For 12 films with (110) faces, the surface energy and density of states near the Fermi level were calculated with PBEsol in VASP and are given in the table.

| crystal | crystal structure | film | surface energy (J/m²) | DOS within 0.2 eV of the Fermi level (states/eV per atom) |
|---|---|---|---|---|
| MnFe2Co(110) | P4/mmm | 7.8 Å | 2.9 | 1.283 |
| WP(110) | I4_1md | 6.8 Å | 2.1 | 0.744 |
| VPtSi(110) | half-Heusler | 8.1 Å | 1.9 | 0.810 |
| FeCo2Ge(110) | Heusler | 8.0 Å | 1.9 | 0.603 |
| Hf2CN(110) | P4/mmm | 9.1 Å | 1.8 | 0.185 |
| HfTiN2(110) | P4/mmm | 4.4 Å | 1.6 | 0.535 |
| CoNi2Si6(110) | Immm | 12.3 Å | 1.4 | 0.198 |
| LuInCu2(110) | Heusler | 4.6 Å | 1.4 | 0.507 |
| MgNi(110) | CsCl type | 10.6 Å | 1.4 | 0.515 |
| YAuPb(110) | half-Heusler | 14.3 Å | 1.2 | 0.395 |
| Al(110) | fcc | 5.6 Å | 1.1 | 0.440 |
| MgCuBi(110) | half-Heusler | 11.2 Å | 0.7 | 0.211 |

Of all entries, MnFe2Co(110) has the highest density of states near the Fermi level (1.283 states/eV per atom) and Hf2CN(110) the lowest density of states near the Fermi level (0.185 states/eV per atom). A higher surface energy mostly goes with a higher density of states near the Fermi level in this table. Hf2CN(110) and Al(110) are one exception to this tendency: Hf2CN(110) has the higher surface energy (1.8 J/m² against 1.1 J/m²), yet its density of states near the Fermi level is lower (0.185 states/eV per atom against 0.440 states/eV per atom). Another exception concerns CoNi2Si6(110) and YAuPb(110). The surface energy of CoNi2Si6(110) is higher (1.4 J/m² against 1.2 J/m²), but its density of states near the Fermi level is lower (0.198 states/eV per atom against 0.395 states/eV per atom for YAuPb(110)).